This table holds calculated band gap and effective electron mass for 13 crystals that contain zinc. The calculations used TPSS as implemented in VASP 6.6.1. All structures had been relaxed with PBEsol prior to the calculations. The column of mean atomic mass comes from the chemical formula alone.

| crystal | band gap (eV) | electron mass (mₑ) | mean atomic mass (u) |
|---|---|---|---|
| Cs4ZnCl6 (Im-3m) | 4.3 | 0.523 | 73.61 |
| ZnPbSeS (P3m1) | 0.9 | 0.383 | 95.90 |
| Zn2SiO4 (I-42d) | 2.9 | 0.331 | 31.83 |
| Mg2Zn2SiGeO8 (Cm) | 2.3 | 0.331 | 29.15 |
| MgZnSi2N4 (Pc) | 3.5 | 0.329 | 25.24 |
| Mg6Zn2Te7Se (Imm2) | 0.8 | 0.286 | 78.05 |
| ZnGa4CdO8 (F-43m) | 2.1 | 0.218 | 41.76 |
| Zn3CdS4 (P3m1) | 1.8 | 0.176 | 54.60 |
| MgZn2Se3 (I-4m2) | 1.9 | 0.139 | 65.33 |
| Zn4Te3Se (R3m) | 0.9 | 0.118 | 90.41 |
| Zn10TeSe8S (Cm) | 1.2 | 0.115 | 72.26 |
| ZnCdTe2 (P3m1) | 1.0 | 0.097 | 108.25 |
| ZnCdSe2 (P3m1) | 1.0 | 0.094 | 83.93 |

Cs4ZnCl6 has the largest band gap in the table (4.3 eV), and Mg6Zn2Te7Se has the smallest band gap (0.8 eV). Where the mean atomic mass is higher, the band gap is usually smaller. Cs4ZnCl6 runs against this: its mean atomic mass is higher than that of ZnGa4CdO8 (73.61 u against 41.76 u), yet its band gap is larger (4.3 eV against 2.1 eV). Mean band gap: 1.1 eV for the 6 crystals that contain selenium, 2.6 eV for the rest.